### Mean nearest-neighbour distance and formation energy of crystals of space group P3m1

The following table gives calculated mean nearest-neighbour distance and formation energy for 18 crystals of space group P3m1. The calculations used LDA and were carried out in CP2K 2026.2.

| crystal | mean nearest-neighbour distance (Å) | formation energy (eV/atom) |
|---|---|---|
| GaInP2 | 2.404 | -0.28 |
| AlB3As2N6 | 1.749 | -0.42 |
| Ga3Sb3As2N4 | 2.177 | 0.22 |
| Mg2ZnCdTe4 | 2.715 | -0.59 |
| Ga2InSb3 | 2.650 | -0.12 |
| GaIn2As3 | 2.525 | -0.22 |
| InB5P3N3 | 1.779 | -0.42 |
| Sb4IN | 2.751 | 0.21 |
| Al2Ga3InAs6 | 2.445 | -0.35 |
| ZnCd3Se4 | 2.541 | -0.55 |
| AlSb2PTe5 | 2.905 | -0.04 |
| In3P2N | 2.340 | -0.06 |
| SiGe3 | 2.388 | 0.02 |
| Si11Pb | 2.348 | 0.11 |
| HgPbSb2Te5 | 3.040 | -0.16 |
| Sc2AlB3N6 | 1.772 | -0.85 |
| GaInGe2Te5 | 2.841 | -0.15 |
| Ge11Sn5 | 2.503 | 0.07 |

There is no clear connection here between formation energy and mean nearest-neighbour distance. The highest formation energy in the table belongs to Ga3Sb3As2N4, and the lowest formation energy belongs to Sc2AlB3N6. Averaged over the 3 crystals that contain boron, the formation energy is -0.56 eV/atom, compared with -0.13 eV/atom for the remaining crystals.

These results do not establish that each crystal can be made. Some of them exist only as calculated structures.